I calculated the minimum direct gap, effective electron mass and effective hole mass of 6 crystals that contain platinum with LDA, using Elk, and collected the results in the table below. The geometries were relaxed with PBE in a separate step before I ran these calculations.

| crystal | minimum direct gap (eV) | electron mass (mₑ) | hole mass (mₑ) |
|---|---|---|---|
| ScPtSb | 0.5 | 0.11 | 0.17 |
| HfPtGe | 0.9 | 0.22 | 0.29 |
| TiPtSn | 1.4 | 0.58 | 0.73 |
| ZrPtSn | 1.6 | 0.85 | 0.44 |
| ZrPtGe | 1.6 | 1.13 | 0.36 |
| HfPtSn | 1.8 | 0.77 | 0.39 |

Most crystals with a larger effective electron mass also come out with a larger minimum direct gap. Against this tendency, the minimum direct gap of ZrPtGe (1.6 eV) is smaller than that of HfPtSn (1.8 eV), although ZrPtGe has a larger effective electron mass (1.13 mₑ against 0.77 mₑ). For the 3 crystals that contain tin, the minimum direct gap averages 1.6 eV, against 1.0 eV for the remaining ones. In this table HfPtSn reaches the largest minimum direct gap, 1.8 eV, while ScPtSb has the smallest minimum direct gap, 0.5 eV.